Collected below are the formation energy and lattice parameter a of 9 crystals of space group R3m that contain carbon, obtained from vdW-DF-C09 calculations carried out with SIESTA.

| crystal | formation energy (eV/atom) | a (Å) |
|---|---|---|
| NaCNO | −1.09 | 3.5544 |
| Ti5AlSiC3 | −0.92 | 3.0515 |
| Hf5AlSiC3 | −0.90 | 3.2672 |
| Zr5AlSiC3 | −0.89 | 3.3115 |
| HfTiC | −0.73 | 3.1714 |
| Ta5AlSiC3 | −0.63 | 3.1125 |
| SiC | −0.26 | 3.1029 |
| Si7Ge4C3 | 0.32 | 3.5505 |
| Ge4Sn7C3 | 0.58 | 4.0310 |

Across these crystals, formation energy and lattice parameter a appear to vary independently of one another. The lattice parameter a ranges from 3.0515 Å for Ti5AlSiC3 to 4.0310 Å for Ge4Sn7C3.

Along Ti5AlSiC3 3.0515 Å, Zr5AlSiC3 3.3115 Å, Hf5AlSiC3 3.2672 Å, where only one element changes as one goes down its group, the lattice parameter a follows no single direction. Despite an almost equal lattice parameter a, 3.5544 Å for NaCNO and 3.5505 Å for Si7Ge4C3, the two crystals show a distinctly different formation energy: −1.09 eV/atom and 0.32 eV/atom, respectively. These results do not settle whether every crystal in the list can be made, and some of them have been described only on paper.